Band gap and ionisation energy of sheets that contain molybdenum

Below are 12 sheets that contain molybdenum. For each, the band gap and ionisation energy are given. The values come from HSE06@PBE calculations in GPAW. Before these calculations, the structures were relaxed with r2SCAN+D3(BJ).

```
crystal            form  band gap (eV)  ionisation energy (eV)
W2MoSe2S4  single layer           2.17                    5.69
ZrMo2O8        2 layers           5.03                    9.99
Mo2TeS3    single layer           2.00                    5.57
WMo2Se6    single layer           1.97                    5.36
Mo2TeSe2S      2 layers           1.80                    5.42
MoTe4Br        2 layers           1.40                    5.15
MoSe2          5 layers           1.39                    5.11
WMoSe2S2       5 layers           1.42                    5.17
WMo3S8         2 layers           1.74                    5.57
Mo2Se3S        2 layers           1.59                    5.07
MoSeS          4 layers           1.49                    5.26
MoTeSe         4 layers           0.97                    5.05
```

The ionisation energy and the band gap tend to rise together. A higher ionisation energy usually comes with a larger band gap. Not every pair fits. For MoTe4Br the ionisation energy is 5.15 eV and the band gap is 1.40 eV. For Mo2Se3S they are 5.07 eV and 1.59 eV. The band gap of MoTe4Br is smaller, although its ionisation energy is higher. WMo3S8 and WMo2Se6 form a further exception. With 5.57 eV, WMo3S8 has a higher ionisation energy than WMo2Se6 with 5.36 eV. But the band gap of WMo3S8 is smaller: 1.74 eV for WMo3S8, 1.97 eV for WMo2Se6. The mean band gap is 1.60 eV for the 8 crystals that contain selenium, and 2.54 eV for the rest.